**Computed change in volume per atom and substitution energy for germanium-doped crystals**

The table gives the change in volume per atom and substitution energy calculated for 11 germanium-doped crystals. The calculations were performed with MACE at the MACE-MPA-0 level.

| crystal | crystal structure | defect | change in volume (%) | substitution energy (eV) |
|---|---|---|---|---|
| Hf2TiCN2 | P3m1 | Ge-doped, cell of 24 atoms | 4.62 | 3.8 |
| Y2O3 | C2/m | Ge-doped, cell of 45 atoms | 2.75 | 8.9 |
| Zr10Al3Sb3 | P-62m | Ge-doped, cell of 32 atoms | -0.43 | -1.0 |
| ZnSnSb2 | I-42d | Ge-doped, cell of 32 atoms | -1.36 | 0.4 |
| MgCu2SiSe4 | Pmn2_1 | Ge-doped, cell of 32 atoms | 0.87 | 0.4 |
| B3SbAs2 | Imm2 | Ge-doped, cell of 30 atoms | 0.16 | 0.7 |
| Al4SbP3 | R3m | Ge-doped, cell of 32 atoms | 0.64 | 1.7 |
| GaAlP2 | P-4m2 | Ge-doped, cell of 32 atoms | 0.05 | 1.2 |
| Mn2As | P4/nmm | Ge-doped, cell of 24 atoms | 0.08 | 0.3 |
| ZnTe | wurtzite | Ge-doped, cell of 36 atoms | 0.95 | 1.5 |
| Al4SbAsP2 | R3m | Ge-doped, cell of 32 atoms | -1.13 | 0.4 |

Crystals with a higher substitution energy tend to have a larger change in volume per atom as well. A deviation is observed for Ge-doped GaAlP2 compared with Ge-doped MgCu2SiSe4. Its substitution energy is higher (1.2 eV against 0.4 eV), but its change in volume per atom (0.05 %) is smaller than that of Ge-doped MgCu2SiSe4 (0.87 %). The substitution energy ranges from -1.0 eV for Ge-doped Zr10Al3Sb3 to 8.9 eV for Ge-doped Y2O3. The defects are considered in the neutral state, with energies given for exchange of atoms with the pure elements.